Calculated elastic constant C13, Debye temperature, elastic constant C12 and density of crystals that contain iron

The table that follows gathers 9 crystals that contain iron together with their elastic constant C13, Debye temperature, elastic constant C12 and density. The values are not measured but calculated, with MACE-MPA-0 as implemented in MACE.

| crystal | structure | C13 (GPa) | elastic Debye temperature (K) | C12 (GPa) | density (g/cm³) |
|---|---|---|---|---|---|
| Cr3FeS8 | R-3 | 54.04 | 541.53 | 29 | 4.330 |
| Ti2MnAl2FeCu2 | P-4m2 | 98.75 | 443.52 | 51 | 6.092 |
| Mn2CdFe4Pb | R-3m | 60.49 | 231.77 | 85 | 9.376 |
| Fe2Ni3Pt2 | I4/mmm | 163.49 | 364.37 | 87 | 12.537 |
| YFeNi3Cu | P-6m2 | 94.80 | 404.30 | 100 | 7.468 |
| FeCo2Pd2 | I4/mmm | 146.85 | 330.21 | 105 | 9.718 |
| FeNiAu2 | P4/mmm | 138.39 | 256.19 | 120 | 14.123 |
| AlFe2BiO6 | R3 | 99.34 | 454.26 | 129 | 6.410 |
| FeCoNiPt | P4/mmm | 165.92 | 414.91 | 165 | 12.086 |

The density ranges from 4.330 g/cm³ for Cr3FeS8 to 14.123 g/cm³ for FeNiAu2. On the whole, crystals with a higher density also have a higher elastic constant C13, although the rule is not without exceptions. Consider Mn2CdFe4Pb and Ti2MnAl2FeCu2. The density is 9.376 g/cm³ for Mn2CdFe4Pb and 6.092 g/cm³ for Ti2MnAl2FeCu2, so Mn2CdFe4Pb has the higher density. Its elastic constant C13, however, is lower: 60.49 GPa, as against 98.75 GPa.